# Mean nearest-neighbour distance and density of crystals of space group Pnma

The mean nearest-neighbour distance and density of 9 crystals of space group Pnma were calculated with PET-MAD-S 1.6 in UPET and are gathered in the table that follows. The mean atomic mass in the table is not a calculated result but follows directly from the chemical formula.

```
crystal,mean nearest-neighbour distance (Å),density (g/cm³),mean atomic mass (u)
HfSn,2.85,11.003,148.6
Cs2ZnBr4,2.77,4.027,93.0
ZrPtSi,2.58,10.623,104.8
HfPtSi,2.55,13.892,133.9
Ca3AsN,2.53,3.258,41.8
TiPtSi,2.47,10.137,90.3
CaF2,2.31,3.512,26.0
CoWP,2.24,12.590,91.2
BaO2,1.82,5.646,56.4
```

On the whole, the mean atomic mass follows the mean nearest-neighbour distance. Where the mean nearest-neighbour distance is larger, the mean atomic mass is usually higher too. Not every pair follows it, however. For Ca3AsN the mean nearest-neighbour distance is 2.53 Å and for CoWP it is 2.24 Å, so Ca3AsN has the larger mean nearest-neighbour distance, but its mean atomic mass of 41.8 u is lower than the 91.2 u found for CoWP. Cs2ZnBr4 is also an exception when set beside HfPtSi, because its mean nearest-neighbour distance of 2.77 Å is larger than the 2.55 Å of HfPtSi while its mean atomic mass of 93.0 u is lower than the 133.9 u of HfPtSi. Although HfPtSi and Ca3AsN are almost equal in mean nearest-neighbour distance (2.55 Å and 2.53 Å), they differ markedly in mean atomic mass (133.9 u and 41.8 u).